## Crystals that contain zirconium: calculated bulk modulus, minimum optical phonon frequency and longitudinal speed of sound

The following table summarizes calculated bulk modulus, minimum optical phonon frequency and longitudinal speed of sound for 11 crystals that contain zirconium. The calculations employed PET-MAD-S 1.6 as implemented in UPET. The mean atomic mass requires no calculation and is obtained from the chemical formula.

<table>
<tr><th>crystal</th><th>mean atomic mass (u)</th><th>bulk modulus (GPa)</th><th>min. optical phonon at Γ (cm⁻¹)</th><th>longitudinal speed of sound (km/s)</th></tr>
<tr><td>ZrCdAu6Se6 (R3)</td><td>133</td><td>30.70</td><td>27.7</td><td>2.42</td></tr>
<tr><td>ZrAlPd (Imma)</td><td>75</td><td>139.61</td><td>94.9</td><td>5.85</td></tr>
<tr><td>ZrHf2NbN4 (Cmmm)</td><td>75</td><td>228.61</td><td>-97.1</td><td>5.91</td></tr>
<tr><td>ZrTaCN (P4/mmm)</td><td>75</td><td>229.41</td><td>137.9</td><td>6.36</td></tr>
<tr><td>ZrTiTa4Si12 (P2)</td><td>67</td><td>154.83</td><td>117.7</td><td>6.56</td></tr>
<tr><td>Zr2HfNbN4 (P-6m2)</td><td>64</td><td>237.65</td><td>105.7</td><td>7.16</td></tr>
<tr><td>Zr3Mo3C2N4 (P3m1)</td><td>53</td><td>260.34</td><td>77.7</td><td>7.72</td></tr>
<tr><td>Zr2MoN3 (P-3m1)</td><td>53</td><td>236.86</td><td>126.1</td><td>6.75</td></tr>
<tr><td>ZrIn2F6 (C2/m)</td><td>48</td><td>13.22</td><td>35.8</td><td>2.33</td></tr>
<tr><td>ZrTi7S8 (P-6m2)</td><td>43</td><td>121.06</td><td>149.4</td><td>6.99</td></tr>
<tr><td>ZrTiN2 (P4/mmm)</td><td>42</td><td>240.51</td><td>196.7</td><td>8.27</td></tr>
</table>

- The highest bulk modulus in the table, 260.34 GPa, belongs to Zr3Mo3C2N4, and the lowest, 13.22 GPa, to ZrIn2F6.
- Crystals with a higher longitudinal speed of sound tend to have a higher bulk modulus.
- A counterexample is given by ZrTi7S8 and ZrHf2NbN4. With a longitudinal speed of sound of 6.99 km/s, ZrTi7S8 exceeds ZrHf2NbN4 (5.91 km/s) in this respect, but its bulk modulus, 121.06 GPa, is lower than the 228.61 GPa found for ZrHf2NbN4.

In the phonon table, negative frequencies denote imaginary modes, which indicate that the structure is not dynamically stable in this form.